Calculations with PET-OMAD-S in UPET 0.3.1 give the minimum optical phonon frequency, entropy at 298 K, estimated Vickers hardness and Poisson's ratio of the 7 crystals of space group Imm2 that contain antimony listed here.

```json
[
  {"crystal": "In3Sb2P", "min. optical phonon at Γ (cm⁻¹)": 38.8, "entropy at 298 K (J/(K·mol of atoms))": 40.73, "estimated Vickers hardness (GPa)": 3.2, "Poisson's ratio": 0.3045},
  {"crystal": "AlIn2Sb3", "min. optical phonon at Γ (cm⁻¹)": 44.6, "entropy at 298 K (J/(K·mol of atoms))": 40.63, "estimated Vickers hardness (GPa)": 3.4, "Poisson's ratio": 0.2867},
  {"crystal": "Ga2InSb3", "min. optical phonon at Γ (cm⁻¹)": 40.8, "entropy at 298 K (J/(K·mol of atoms))": 41.37, "estimated Vickers hardness (GPa)": 3.4, "Poisson's ratio": 0.2864},
  {"crystal": "AlGaInSb3", "min. optical phonon at Γ (cm⁻¹)": 43.5, "entropy at 298 K (J/(K·mol of atoms))": 39.42, "estimated Vickers hardness (GPa)": 3.6, "Poisson's ratio": 0.2791},
  {"crystal": "Al3Sb2P", "min. optical phonon at Γ (cm⁻¹)": 63.2, "entropy at 298 K (J/(K·mol of atoms))": 29.62, "estimated Vickers hardness (GPa)": 4.7, "Poisson's ratio": 0.2756},
  {"crystal": "Al2InSb3", "min. optical phonon at Γ (cm⁻¹)": 46.9, "entropy at 298 K (J/(K·mol of atoms))": 36.91, "estimated Vickers hardness (GPa)": 3.7, "Poisson's ratio": 0.2731},
  {"crystal": "Ga3Sb2P", "min. optical phonon at Γ (cm⁻¹)": 55.7, "entropy at 298 K (J/(K·mol of atoms))": 35.05, "estimated Vickers hardness (GPa)": 4.9, "Poisson's ratio": 0.2603}
]
```

Among these crystals, the entropy at 298 K is highest for Ga2InSb3 and lowest for Al3Sb2P, at 41.37 J/(K·mol of atoms) and 29.62 J/(K·mol of atoms) respectively. There is a tendency for the entropy at 298 K to be lower where the minimum optical phonon frequency is higher. AlIn2Sb3 and AlGaInSb3 go against this tendency. The minimum optical phonon frequency of AlIn2Sb3 is higher (44.6 cm⁻¹ against 43.5 cm⁻¹), while its entropy at 298 K is higher: 40.63 J/(K·mol of atoms) against 39.42 J/(K·mol of atoms). A steady rise in entropy at 298 K is seen in Al3Sb2P 29.62 J/(K·mol of atoms), Ga3Sb2P 35.05 J/(K·mol of atoms), In3Sb2P 40.73 J/(K·mol of atoms), where one element moves down its group and the rest stays unchanged. Grouping the table shows a mean entropy at 298 K of 35.13 J/(K·mol of atoms) among the 3 crystals that contain phosphorus and of 39.58 J/(K·mol of atoms) among the remainder.